We consider 11 films that contain gold. Their density of states near the Fermi level, work function and mean nearest-neighbour distance, given in the table, are results of PBE calculations carried out in GPAW 26.7.0.

<table>
<tr><th>crystal</th><th>crystal structure</th><th>film</th><th>DOS within 0.2 eV of the Fermi level (states/eV per atom)</th><th>work function (eV)</th><th>mean nearest-neighbour distance (Å)</th></tr>
<tr><td>KNaAu2(110)</td><td>P4/mmm</td><td>10.7 Å</td><td>0.23</td><td>2.8</td><td>3.071</td></tr>
<tr><td>Na3Au2Hg(001)</td><td>–</td><td>8 Å, Au at the surface</td><td>0.36</td><td>3.1</td><td>3.037</td></tr>
<tr><td>CuAuSn8(010)</td><td>C222</td><td>17.7 Å</td><td>0.51</td><td>4.0</td><td>2.788</td></tr>
<tr><td>LuAuSn(110)</td><td>–</td><td>7 Å, Au at the surface</td><td>0.95</td><td>4.2</td><td>2.869</td></tr>
<tr><td>GaAu(001)</td><td>–</td><td>13 Å, Ga at the surface</td><td>0.33</td><td>4.3</td><td>2.651</td></tr>
<tr><td>AuBiSb(111)</td><td>–</td><td>8 Å, Sb at the surface</td><td>0.53</td><td>4.5</td><td>3.011</td></tr>
<tr><td>AgAuBi(111)</td><td>–</td><td>8 Å, Ag at the surface</td><td>0.46</td><td>4.5</td><td>2.920</td></tr>
<tr><td>MnAlAu2(110)</td><td>Heusler</td><td>9.0 Å</td><td>0.47</td><td>4.6</td><td>2.758</td></tr>
<tr><td>Ag2Au5Pd3(11-20)</td><td>–</td><td>7 Å, Ag at the surface</td><td>0.39</td><td>4.8</td><td>2.841</td></tr>
<tr><td>CuAu(111)</td><td>–</td><td>8 Å, Au at the surface</td><td>0.28</td><td>4.9</td><td>2.554</td></tr>
<tr><td>Ni2Au5Pd3(11-20)</td><td>–</td><td>7 Å, Ni at the surface</td><td>0.83</td><td>4.9</td><td>2.657</td></tr>
</table>

Of the crystals in the table, LuAuSn(110) has the highest density of states near the Fermi level, at 0.95 states/eV per atom, and KNaAu2(110) the lowest, at 0.23 states/eV per atom. No consistent connection between the density of states near the Fermi level and the work function can be discerned in these data.